### Point defects in crystals that contain aluminium and their maximum atomic spin moment and gap between filled and empty levels

The table below lists the maximum atomic spin moment and gap between filled and empty levels of 11 point defects in crystals that contain aluminium, calculated with LAK in VASP. The structures themselves were relaxed with PBEsol, not with the method used for the values.

```
crystal,crystal structure,defect,max. spin moment of an atom (μB),gap between filled and empty levels (eV)
GaAlN2,P-4m2,"N vacancy, cell of 31 atoms",0.167,0.48
AlInO3,R3c,"Pb-doped, cell of 40 atoms",0.263,0.51
AlIn3As3P,P3m1,"In vacancy (site 1 of 3), cell of 31 atoms",0.353,0.00
AlN,wurtzite,"N interstitial, −0.5% biaxial strain in the (0001) plane, cell of 37 atoms",0.461,0.93
AlRhO3,P6_3/mmc,5.56% N,0.211,0.34
AlGaO3,R32,"F interstitial, cell of 41 atoms",0.244,0.00
ScAl2InO6,R3,"In vacancy, cell of 39 atoms",0.536,0.02
Al6Sb3As2P,P31m,"P-on-Al antisite (next to 1 As and 3 Sb), cell of 36 atoms",0.000,0.14
Al4Sb3P,P-43m,"Sb interstitial, cell of 33 atoms",0.201,0.16
Al2PN,P3m1,"P vacancy, −2% biaxial strain in the (0001) plane, cell of 35 atoms",0.137,0.41
Al3GaB2N6,Cm,"B vacancy (site 2 of 2), cell of 35 atoms",0.440,0.00
```

The maximum atomic spin moment ranges from 0.000 μB for the P-on-Al antisite in Al6Sb3As2P up to 0.536 μB for the In vacancy in ScAl2InO6. The maximum atomic spin moment does not follow the gap between filled and empty levels in any clear way here.